**Density, mean nearest-neighbour distance and formation energy of crystals that contain tungsten**

The table lists the density, mean nearest-neighbour distance and formation energy of 15 crystals that contain tungsten, calculated with PBE in SIESTA. Mean atomic masses come straight from the formula, not from the calculations.

| crystal | density (g/cm³) | mean nearest-neighbour distance (Å) | mean atomic mass (u) | formation energy (eV/atom) |
|---|---|---|---|---|
| TaNb2WO8 (P-1) | 7.95 | 2.0194 | 57 | −2.408 |
| W3MoO12 (Cmmm) | 6.22 | 1.9114 | 52 | −2.145 |
| W3MoO12 (Amm2) | 6.05 | 1.8342 | 52 | −2.116 |
| MgCuW2O8 (P2) | 7.13 | 1.8950 | 49 | −2.025 |
| HfWS8 (P422) | 5.30 | 2.2933 | 62 | −0.591 |
| WMo2N3 (P6_3/mmc) | 11.36 | 2.1813 | 70 | −0.542 |
| TiW2MoSi8 (P-1) | 7.35 | 2.6277 | 61 | −0.404 |
| HfWSi4 (Cmmm) | 8.82 | 2.6878 | 79 | −0.312 |
| W3Si5Ge (Cm) | 10.02 | 2.6271 | 85 | −0.244 |
| Hf3W4Si5 (Cm) | 11.60 | 2.5452 | 118 | −0.081 |
| WMoC (R3m) | 12.87 | 2.1302 | 97 | −0.073 |
| Nb3W5 (Im-3m) | 14.78 | 2.7961 | 150 | −0.059 |
| TaNbW12 (Cmmm) | 17.85 | 2.7612 | 177 | −0.044 |
| WSe3 (P4/nmm) | 5.02 | 2.3647 | 105 | 0.213 |
| AuW (CsCl type) | 18.76 | 2.7974 | 190 | 0.836 |

In most cases, a crystal with a higher mean atomic mass also has a higher density. WSe3 goes against this tendency. Its mean atomic mass is higher than that of TaNb2WO8 (105 u against 57 u), yet its density, 5.02 g/cm³, is lower than the 7.95 g/cm³ of TaNb2WO8. In this pair the less dense crystal is WSe3, despite its heavier atoms. Each atom takes up more room (34.78 Å³ against 11.82 Å³ for TaNb2WO8), and because density is mean atomic mass divided by volume per atom, that explains the result. Of all the crystals listed, AuW has the highest density (18.76 g/cm³) and WSe3 the lowest (5.02 g/cm³). A mean density of 6.84 g/cm³ is found for the 4 crystals that contain oxygen, and one of 11.25 g/cm³ for the others. PBE usually gives volumes slightly larger than measured, and so densities slightly too low.